The table lists the density, formation energy and volume per atom of 14 crystals that contain copper, calculated with PBEsol in VASP. The column for mean atomic mass reflects only the formula of each crystal, not any calculated property.

| crystal | structure | density (g/cm³) | mean atomic mass (u) | formation energy (eV/atom) | volume per atom (Å³) |
|---|---|---|---|---|---|
| In2Cu2Ag2Au3 | P3m1 | 12.9 | 129.26 | -0.064 | 16.609 |
| CuHg2P | Cmcm | 10.9 | 123.92 | 0.190 | 18.894 |
| CuAuPdSn | Pmm2 | 12.6 | 121.41 | -0.236 | 15.986 |
| Co2NiCuPt2 | Pmn2_1 | 14.2 | 105.04 | -0.047 | 12.274 |
| CuIrGe2 | Pnnm | 10.7 | 100.26 | -0.182 | 15.586 |
| In4NiCu | P4/mmm | 8.2 | 96.92 | -0.099 | 19.730 |
| InNi2Cu | P-6m2 | 8.3 | 73.94 | 0.105 | 14.742 |
| CdCu2SnSe2S2 | C2 | 5.4 | 72.53 | -0.382 | 22.352 |
| CoNiCuRu | F-43m | 10.0 | 70.56 | 0.307 | 11.705 |
| NiCu3 | P4/mmm | 9.4 | 62.33 | 0.010 | 11.058 |
| BaLaCuBO5 | P4bm | 6.3 | 47.84 | -2.587 | 12.681 |
| NiCuSi2 | Pmn2_1 | 5.9 | 44.60 | -0.240 | 12.525 |
| YCuO3 | cubic perovskite | 6.4 | 40.09 | -1.942 | 10.422 |
| ScGa3Cu4O8 | P-3m1 | 5.8 | 39.77 | -1.644 | 11.364 |

Of all entries, the largest volume per atom belongs to CdCu2SnSe2S2 (22.352 Å³) and the smallest volume per atom to YCuO3 (10.422 Å³). The volume per atom and the mean atomic mass tend to rise together in this table. One departure from the trend concerns CdCu2SnSe2S2 and CuAuPdSn. The volume per atom is 22.352 Å³ for CdCu2SnSe2S2 and 15.986 Å³ for CuAuPdSn, while the mean atomic mass is 72.53 u and 121.41 u respectively, so the mean atomic mass of CdCu2SnSe2S2 is lower.